## Calculated maximum atomic spin moment, volume per atom and density of crystals that contain tin

For 10 crystals that contain tin we calculated the maximum atomic spin moment, volume per atom and density with PBEsol in VASP 6.6.1. The values are set out in the following table.

\begin{tabular}{lrrr}
\hline
crystal & max. spin moment of an atom (μB) & volume per atom (Å³) & density (g/cm³) \\
\hline
Cr2Pt2SnSb (R3m) & 3.0 & 19.08 & 10.7 \\
Fe9NiSn2 (Cmmm) & 2.4 & 12.45 & 8.9 \\
MnSnBiN (P3m1) & 3.6 & 21.21 & 7.8 \\
GdSn3 (Cu3Au type) & 6.7 & 25.07 & 8.5 \\
KRuSn2O6 (P4/mmm) & 3.6 & 12.98 & 6.1 \\
Mn6InSnC2 (P4/mmm) & 1.3 & 11.42 & 8.5 \\
Fe3Sn (Fm-3m) & 2.6 & 12.93 & 9.2 \\
CdCu2SnO4 (P-3m1) & 0.2 & 14.47 & 6.1 \\
CoSnO3 (R-3) & 2.5 & 11.22 & 6.7 \\
Co7Ag2Sn3 (P3m1) & 1.6 & 13.85 & 9.8 \\
\hline
\end{tabular}

The density shows no clear dependence on the volume per atom in these results. Density equals the mean atomic mass divided by the volume per atom. With mass in u and volume in Å³, multiplying by 1.6605 gives g/cm³. Although the volume per atom of KRuSn2O6 (12.98 Å³) is close to that of Fe3Sn (12.93 Å³), their densities differ markedly: 6.1 g/cm³ against 9.2 g/cm³.